For 17 crystals of space group I422, the formation energy, elastic constant C12 and elastic constant C33 were calculated with MACE-MPA-0, using MACE. The results are given in the following table.

\begin{tabular}{lrrr}
\hline
crystal & formation energy (eV/atom) & C12 (GPa) & C33 (GPa) \\
\hline
Co10B4TeC & -0.07 & 199.9 & 370.33 \\
Zr4CoAu & -0.28 & 127.0 & 189.56 \\
Al4CuRu & -0.39 & 125.7 & 191.92 \\
SrCaO4 & -1.95 & 124.7 & 227.86 \\
Zr4CoHg & -0.08 & 117.3 & 160.75 \\
BaSrO4 & -1.86 & 102.1 & 203.28 \\
ZnAl4Ni & -0.22 & 91.0 & 194.26 \\
Al4CuAg & -0.02 & 87.7 & 162.90 \\
AuRhBi4 & -0.03 & 59.2 & 84.85 \\
ScNbSn4 & -0.20 & 56.6 & 82.37 \\
In4NiCu & -0.06 & 55.2 & 89.30 \\
In4NiAg & -0.04 & 51.9 & 81.36 \\
NiAuPb4 & 0.04 & 50.8 & 79.15 \\
In4CuAg & 0.00 & 46.9 & 75.47 \\
MnFeGe4 & -0.04 & 43.4 & 168.10 \\
Na4MgAu & -0.13 & 14.0 & 39.10 \\
Sr4LiMg & -0.01 & 11.9 & 21.62 \\
\hline
\end{tabular}

Of all entries, Co10B4TeC has the highest elastic constant C12 (199.9 GPa) and Sr4LiMg the lowest (11.9 GPa). A higher elastic constant C33 mostly goes together with a higher elastic constant C12 in this table. One departure from this concerns MnFeGe4 and ScNbSn4. Although the elastic constant C33 of MnFeGe4 is higher, at 168.10 GPa against 82.37 GPa, its elastic constant C12 is lower, at 43.4 GPa against 56.6 GPa. Another exception is found for BaSrO4 and Zr4CoAu. Although BaSrO4 has the higher elastic constant C33 (203.28 GPa, against 189.56 GPa for Zr4CoAu), its elastic constant C12 of 102.1 GPa is lower than that of Zr4CoAu, which is 127.0 GPa. Of the crystals listed, 3 contain cobalt. Their mean elastic constant C12 is 148.1 GPa, while that of the others is 65.8 GPa.